Calculated formation energy, bulk modulus, minimum optical phonon frequency and mean nearest-neighbour distance for crystals of three elements

The table below lists formation energy, bulk modulus, minimum optical phonon frequency and mean nearest-neighbour distance for 7 crystals of three elements, all calculated with SevenNet-0 in SevenNet 0.13.0.

```
crystal      structure  formation energy (eV/atom)  bulk modulus (GPa)  min. optical phonon at Γ (cm⁻¹)  mean nearest-neighbour distance (Å)
W2MoSi6           C2/m                     −0.4658                 215                               81                                2.612
TaSi2C3           P3m1                     −0.1977                 207                               48                                1.932
YNbO4             P2/c                     −3.1259                 134                              121                                1.993
RbAlO2          Pna2_1                     −2.5708                  58                               35                                2.068
Be7HgTe8            Pm                     −0.3454                  52                               27                                2.465
LiMgBi    half-Heusler                     −0.2366                  33                              103                                2.862
Al2SeS          Pmn2_1                     −0.6992                  18                               48                                2.371
```

For minimum optical phonon frequency, the range runs from 27 cm⁻¹ for Be7HgTe8 up to 121 cm⁻¹ for YNbO4. We could not find any clear link between minimum optical phonon frequency and bulk modulus in these results.